Here are 9 crystals that contain barium with their volume per atom, density and formation energy. None of these numbers were measured. They come from PBEsol calculations run in VASP. The mean atomic mass is simply worked out from the chemical formula, not from the calculations.

```
crystal      structure  volume per atom (Å³)  density (g/cm³)  formation energy (eV/atom)  mean atomic mass (u)
BaCaBi          I4/mmm                 36.06             5.93                       -0.72                   129
BaSrPt2As2       P-3m1                 24.34             8.70                       -0.98                   127
Ba2HfTiSe6       Fm-3m                 26.28             6.16                       -1.51                    97
BaSr2CaSb2O       I4mm                 30.30             4.79                       -1.61                    87
BaCaS2            R-3m                 27.07             3.70                       -2.11                    60
BaSrZrPbO6        Pmmm                 14.87             6.92                       -2.57                    62
BaSrTiSnO6         I-4                 12.99             6.23                       -2.78                    49
Ba2TiTaO6        Fm-3m                 13.18             7.55                       -3.15                    60
Ba2CeTiO6       P4/mmm                 14.85             6.25                       -3.17                    56
```

The volume per atom and the density tend to move in opposite directions. Where the volume per atom is larger, the density is usually lower. The tendency does not hold for BaSrPt2As2 and BaSrTiSnO6. With 24.34 Å³ against 12.99 Å³, BaSrPt2As2 has the larger volume per atom, but with 8.70 g/cm³ against 6.23 g/cm³, its density is higher. In BaSrPt2As2, each atom has more space than in BaSrTiSnO6. On that basis alone, BaSrPt2As2 would be the lighter material. But its atoms weigh 127 u on average, against 49 u in BaSrTiSnO6. So BaSrPt2As2 is denser. A further case involves BaCaBi and BaCaS2. With a volume per atom of 36.06 Å³, BaCaBi is ahead of BaCaS2, which has 27.07 Å³. But the density of BaCaBi comes to 5.93 g/cm³, and that of BaCaS2 to 3.70 g/cm³. So the density of BaCaBi is higher. Why is BaCaBi denser than BaCaS2, when its volume per atom is larger? Its atoms are heavier on average: 129 u against 60 u. That extra mass more than makes up for the extra room. On average, the density is 4.81 g/cm³ for the 3 crystals that contain calcium, and 6.97 g/cm³ for the others.